Crystals that contain rhenium, calculated formation energy and mean nearest-neighbour distance

For 7 crystals that contain rhenium, the formation energy and mean nearest-neighbour distance were calculated with PET-OMat-S+D3(BJ). The calculations were run in UPET 0.3.1, and the results are collected in the table. No calculation is needed for the mean atomic mass, which is given by the formula.

| crystal | structure | formation energy (eV/atom) | mean nearest-neighbour distance (Å) | mean atomic mass (u) |
|---|---|---|---|---|
| TaReS4 | Pm | -0.982 | 2.405 | 82.6 |
| VReMo2S8 | Imm2 | -0.952 | 2.371 | 57.1 |
| MnReS4 | P-1 | -0.644 | 2.281 | 61.6 |
| BaReH9 | P6_3/mmc | -0.333 | 1.788 | 30.2 |
| SrReH9 | P6_3/mmc | -0.318 | 1.771 | 25.7 |
| Re3Te2Se2Br | P-1 | -0.310 | 2.574 | 131.5 |
| CaReH9 | P6_3/mmc | -0.276 | 1.757 | 21.4 |

When the crystals are compared by mean atomic mass, those with the higher values are mostly found to have a larger mean nearest-neighbour distance too. MnReS4 and VReMo2S8 go against this. Although the mean atomic mass of MnReS4 (61.6 u) is higher than that of VReMo2S8 (57.1 u), a smaller mean nearest-neighbour distance is obtained for MnReS4: 2.281 Å against 2.371 Å.